For 8 crystals of four elements, the effective hole mass, shear modulus and transverse speed of sound were calculated with SOGGA in VASP. The values are given below.

| crystal | structure | hole mass (mₑ) | shear modulus (GPa) | transverse speed of sound (km/s) |
|---|---|---|---|---|
| NaGa2AgSe4 | I-4 | 0.3 | 10.5 | 1.473 |
| Mg2GaAgSe4 | I-42m | 0.4 | 15.5 | 1.855 |
| Mg2AlCuSe4 | I-42m | 0.6 | 18.6 | 2.151 |
| MgZn2SeS2 | I-4m2 | 0.4 | 25.3 | 2.547 |
| In4SeC2S | I-4 | 0.1 | 35.8 | 2.461 |
| Zn2BeSeS2 | I-4m2 | 0.4 | 37.6 | 2.960 |
| Al4SeC2S | I-4 | 0.4 | 62.3 | 4.403 |
| Zr2SiGeO8 | I-4m2 | 2.7 | 92.2 | 4.276 |

Where the transverse speed of sound is higher, the shear modulus is mostly higher too. Against the tendency, the shear modulus of MgZn2SeS2 is lower than that of In4SeC2S (25.3 GPa against 35.8 GPa), although MgZn2SeS2 has the higher transverse speed of sound (2.547 km/s against 2.461 km/s). The transverse speed of sound of Al4SeC2S, 4.403 km/s, is the highest transverse speed of sound in the table. At the other end stands NaGa2AgSe4 with 1.473 km/s. The 3 crystals that contain magnesium have a mean transverse speed of sound of 2.184 km/s, the others one of 3.115 km/s.